Calculations with PET-OMAD-S in UPET 0.3.1 yield the elastic constant C12, shear modulus and elastic constant C11 of the 11 crystals of four elements in the table.

| crystal | structure | C12 (GPa) | shear modulus (GPa) | C11 (GPa) |
|---|---|---|---|---|
| NbMoCN | P3m1 | 187 | 197.98 | 544.5 |
| TiMoSiGe | P-6m2 | 106 | 63.03 | 168.9 |
| CuAgPdBi | P3m1 | 81 | 14.44 | 96.8 |
| YScAl2P4 | R-3m | 60 | 50.90 | 167.9 |
| Zn3Cd2SeS4 | R3m | 50 | 24.25 | 96.7 |
| Mg2SiGeSe6 | R3 | 45 | 28.68 | 111.2 |
| ZnCdAsCl | R3m | 43 | 12.38 | 82.6 |
| GaIn3As3P | R3m | 39 | 27.37 | 98.8 |
| ZnCd2TeS2 | P3m1 | 38 | 18.26 | 77.2 |
| CsAu3IN | P3m1 | 32 | 6.04 | 42.0 |
| BaSrAlGa3 | P3m1 | 26 | 26.75 | 87.6 |

The elastic constant C11 and the elastic constant C12 tend to increase together across the table. The tendency does not hold for Mg2SiGeSe6 and CuAgPdBi: the elastic constant C11 of Mg2SiGeSe6 is higher (111.2 GPa against 96.8 GPa), but its elastic constant C12, 45 GPa, is lower than that of CuAgPdBi, 81 GPa. Also contrary to the tendency, GaIn3As3P has a higher elastic constant C11 than Zn3Cd2SeS4, 98.8 GPa compared with 96.7 GPa, while its elastic constant C12, at 39 GPa, is lower than the 50 GPa found for Zn3Cd2SeS4. Of the crystals listed, NbMoCN has the highest elastic constant C12, at 187 GPa, and BaSrAlGa3 the lowest elastic constant C12, at 26 GPa.